This page collects formation energy and mean nearest-neighbour distance for 12 crystals that contain germanium. All values come from r2SCAN calculations in VASP.

```
crystal           formation energy (eV/atom)  mean nearest-neighbour distance (Å)
SiGe4C5 (Cm)                          0.5614                                1.844
Si4GePb2C5 (Cm)                       0.4703                                1.991
SiGe4Sn2Pb (Pm)                       0.1511                                2.551
GeBi2Te4 (I-4m2)                     -0.0568                                3.044
Pd4Si3Ge2 (Amm2)                     -0.1292                                2.468
VPdGe (P4/nmm)                       -0.2792                                2.585
Pt4SiGe (P-6m2)                      -0.3164                                2.522
Ni2SiGe (P2_1/m)                     -0.3728                                2.292
ZnCu2GeS4 (Aem2)                     -0.5679                                2.265
BaAlGe (P-6m2)                       -0.5739                                2.880
Li2GeTe3 (Imm2)                      -0.6092                                2.625
Mg2GeSnO6 (R3)                       -2.3556                                1.951
```

The mean nearest-neighbour distance does not follow the formation energy in any clear way here.